Carbon vacancies, calculated defect formation energy and density of states near the Fermi level

Below are 13 carbon vacancies with their defect formation energy and density of states near the Fermi level. Each value was computed in VASP 6.6.1 at the r2SCAN level.

| crystal | crystal structure | defect | defect formation energy (eV) | DOS within 0.4 eV of the Fermi level (states/eV per atom) |
|---|---|---|---|---|
| Si4Ge2SnC3 | P3m1 | C vacancy (site 2 of 3), cell of 29 atoms | 0.2 | 0.179 |
| Si5C | P2/m | C vacancy, cell of 23 atoms | 0.4 | 0.177 |
| NbSiC2 | P6_3mc | C vacancy (4-fold site), cell of 31 atoms | 0.5 | 0.322 |
| Si3Ge2C | Imm2 | C vacancy, cell of 29 atoms | 1.3 | 0.131 |
| Si5GeC4 | Cm | C vacancy (site 4 of 4), cell of 29 atoms | 1.4 | 0.042 |
| ZrHf4C5 | C2/m | C vacancy (next to 6 Hf), cell of 29 atoms | 1.6 | 0.147 |
| Hf5NbC6 | P-3m1 | C vacancy (site 1 of 3), cell of 47 atoms | 2.0 | 0.213 |
| TaW2C3 | P-6m2 | C vacancy (next to 6 W), cell of 23 atoms | 2.1 | 0.308 |
| WMoSi4C6 | P3m1 | C vacancy (site 2 of 6), cell of 47 atoms | 2.3 | 0.310 |
| Ta6C2N | P312 | C vacancy (site 2 of 2), cell of 26 atoms | 2.4 | 0.340 |
| Hf8C5 | R-3m | C vacancy (site 3 of 3), cell of 25 atoms | 2.7 | 0.443 |
| Ti3Ta3Al2C4 | P3m1 | C vacancy (site 2 of 4), cell of 47 atoms | 2.8 | 0.387 |
| TaNbC | P3m1 | C vacancy, cell of 26 atoms | 3.2 | 0.426 |

In most cases, where the defect formation energy is higher, the density of states near the Fermi level is higher. Compare the C vacancy in Si5GeC4 and the C vacancy in Si4Ge2SnC3. The C vacancy in Si5GeC4 has the higher defect formation energy, 1.4 eV against 0.2 eV. Its density of states near the Fermi level, 0.042 states/eV per atom, is still lower than the 0.179 states/eV per atom of the C vacancy in Si4Ge2SnC3.

One more exception concerns the C vacancy in ZrHf4C5 and the C vacancy in NbSiC2. The defect formation energy is 1.6 eV for the C vacancy in ZrHf4C5 and 0.5 eV for the C vacancy in NbSiC2, so it is higher for the C vacancy in ZrHf4C5. The density of states near the Fermi level is 0.147 states/eV per atom for the C vacancy in ZrHf4C5 and 0.322 states/eV per atom for the C vacancy in NbSiC2. So the C vacancy in ZrHf4C5 has the lower density of states near the Fermi level here as well. Of all entries, the C vacancy in TaNbC shows the highest defect formation energy, 3.2 eV. At the other end is the C vacancy in Si4Ge2SnC3, with 0.2 eV. Mean defect formation energy: 1.0 eV for the 6 crystals that contain silicon, 2.4 eV for the others.

Defect energies here are for neutral defects. Atoms are exchanged with the pure elements.